## Films with (110) faces that contain oxygen and their calculated ionisation energy and band gap

Collected here are the ionisation energy and band gap of 7 films with (110) faces that contain oxygen. None of the values is taken from experiment, since each was obtained in a PBE+D3(BJ) calculation with CP2K 2026.2. As a preliminary step, the crystal structures had been relaxed with PBE, and these structures were then used unchanged.

| crystal | crystal structure | film | ionisation energy (eV) | band gap (eV) |
|---|---|---|---|---|
| Mg2As2O7(110) | C2/m | 5.2 Å | 7.68 | 2.975 |
| Al2O3(110) | C2/m | 5.7 Å | 7.25 | 3.877 |
| SiO2(110) | C222_1 | 8.8 Å | 7.25 | 2.793 |
| Na2HgO2(110) | – | 7 Å, Hg at the surface | 4.78 | 1.875 |
| Na6Cu2HgO6(110) | – | 7 Å, Cu at the surface | 4.34 | 0.339 |
| Na6HgPb2O6(110) | – | 7 Å, Pb at the surface | 4.30 | 1.395 |
| Na6Ca2HgO6(110) | – | 7 Å, Ca at the surface | 2.38 | 0.702 |

A general tendency emerges from the data, in that a higher ionisation energy is usually found in crystals with a larger band gap. One pair that departs from this trend is Al2O3(110) and Mg2As2O7(110). Although the band gap of Al2O3(110) is larger (3.877 eV compared with 2.975 eV), its ionisation energy of 7.25 eV is lower than the 7.68 eV found for Mg2As2O7(110). The mean ionisation energy amounts to 3.95 eV among the 4 crystals that contain sodium and to 7.39 eV among the remaining ones.